## Computed gap between filled and empty levels and defect formation energy for a set of selenium interstitials

Listed: gap between filled and empty levels and defect formation energy of 7 selenium interstitials. All values were calculated with PBEsol in VASP 6.6.1.

| crystal | crystal structure | defect | gap between filled and empty levels (eV) | defect formation energy (eV) |
|---|---|---|---|---|
| MgZn2SeS2 | P3m1 | Se interstitial, cell of 25 atoms | 1.59 | 2.14 |
| Zn6TeSe3S2 | Pm | Se interstitial, cell of 25 atoms | 0.88 | 2.30 |
| ZnIn2Se4 | I-4 | Se interstitial, cell of 36 atoms | 0.64 | 1.61 |
| Na3AlGeSe | Ima2 | Se interstitial, cell of 25 atoms | 0.34 | -1.34 |
| CdCu2SiSe4 | I-4 | Se interstitial, cell of 33 atoms | 0.33 | 1.88 |
| Cd3Hg3TeSe5 | P3m1 | Se interstitial, cell of 37 atoms | 0.00 | 1.11 |
| SnSeS | I4_1md | Se interstitial, cell of 25 atoms | 0.00 | 1.10 |

The highest defect formation energy in the table is found for the Se interstitial in Zn6TeSe3S2 (2.30 eV), the lowest for the Se interstitial in Na3AlGeSe (-1.34 eV). As a rule, the defect formation energy rises with the gap between filled and empty levels in this table. Against the tendency, the defect formation energy of the Se interstitial in Na3AlGeSe is lower than that of the Se interstitial in Cd3Hg3TeSe5 (-1.34 eV against 1.11 eV), although the Se interstitial in Na3AlGeSe has the larger gap between filled and empty levels (0.34 eV against 0.00 eV). The energies listed are for neutral defects, with the pure elements as the source and sink of the exchanged atoms.